Crystals that contain zirconium: band gap, formation energy and mean nearest-neighbour distance

The table below lists the band gap, formation energy and mean nearest-neighbour distance of 17 crystals that contain zirconium, calculated with r2SCAN+D3(BJ) in the unnamed plane-wave code.

```
crystal     structure  band gap (eV)  formation energy (eV/atom)  mean nearest-neighbour distance (Å)
ZrHfNbVO8         I-4           0.83                      −3.270                               1.9511
ZrHfSi2O8          Pm           4.82                      −3.250                               1.7296
Zr3WO8          P-4m2           0.00                      −3.185                               2.0754
Sr3ZrRuO7        I4mm           0.00                      −2.867                               2.1411
ZrTiZn2O6        C2/m           2.66                      −2.692                               1.9321
ZrW2O8          P-3m1           4.03                      −2.647                               1.7928
ZrWMoO8          P3m1           3.76                      −2.586                               1.7869
ZrMo2O8         P-3m1           3.62                      −2.525                               1.7810
Zr3CN2           C2/m           0.00                      −1.756                               2.2929
Zr3TiNb2N6       C2/m           0.00                      −1.718                               2.1885
ZrSe2       CdI2 type           0.60                      −1.578                               2.6885
ZrWS4           P-3m1           0.00                      −1.227                               2.4867
ZrTiSe5S           Pm           0.33                      −1.132                               2.4516
ZrTe2            Cmce           0.00                      −1.047                               2.9009
ZrMoN2          P-3m1           0.00                      −1.003                               2.2158
ZrTe5            Cmcm           0.00                      −0.574                               2.8838
Zr3TiAl3Sn         Pm           0.00                      −0.465                               2.8896
```

The largest mean nearest-neighbour distance in the table was found for ZrTe2, at 2.9009 Å. The smallest mean nearest-neighbour distance was that of ZrHfSi2O8, at 1.7296 Å. On the whole, the mean nearest-neighbour distance tended to be larger where the formation energy was higher. Comparing ZrMo2O8 with Zr3WO8 gave an exception. ZrMo2O8 had a higher formation energy, −2.525 eV/atom against −3.185 eV/atom, and still a mean nearest-neighbour distance that was smaller, 1.7810 Å against 2.0754 Å.